**Computed change in volume per atom and density of states near the Fermi level of point defects in crystals that contain zirconium**

For 9 point defects in crystals that contain zirconium, the table gives the change in volume per atom and density of states near the Fermi level. These values come from calculations with r2SCAN, carried out in the unnamed code.

| crystal | crystal structure | defect | change in volume (%) | DOS within 0.4 eV of the Fermi level (states/eV per atom) |
|---|---|---|---|---|
| Zr3Al4C6 | R-3m | 4.17% P | 1.76 | 0.131 |
| ZrHfC2 | R-3m | P-doped, cell of 28 atoms | 2.97 | 0.140 |
| Zr3HfC4 | Cmmm | Mo-doped, −2.4% biaxial strain in the (110) plane, cell of 32 atoms | -0.79 | 0.201 |
| Zr2CN | Pmmm | O-doped, +3% biaxial strain in the (100) plane, cell of 32 atoms | -0.04 | 0.256 |
| Zr3CN2 | C2/m | P-doped, cell of 24 atoms | 3.47 | 0.293 |
| Zr3HfCN3 | Pmmm | Ti-doped, cell of 32 atoms | -0.89 | 0.306 |
| ZrHfNbN3 | Imm2 | 20% Ta | -0.11 | 0.320 |
| Zr3HfN4 | Imm2 | 25% Cl | 12.81 | 0.371 |
| ScZr3Co8 | R3m | Lu-doped, cell of 48 atoms | 0.42 | 1.207 |

The change in volume per atom spans from -0.89 % for Ti-doped Zr3HfCN3 up to 12.81 % for Zr3HfN4 with 25% Cl. The density of states near the Fermi level and the change in volume per atom do not appear to be connected in any evident way here.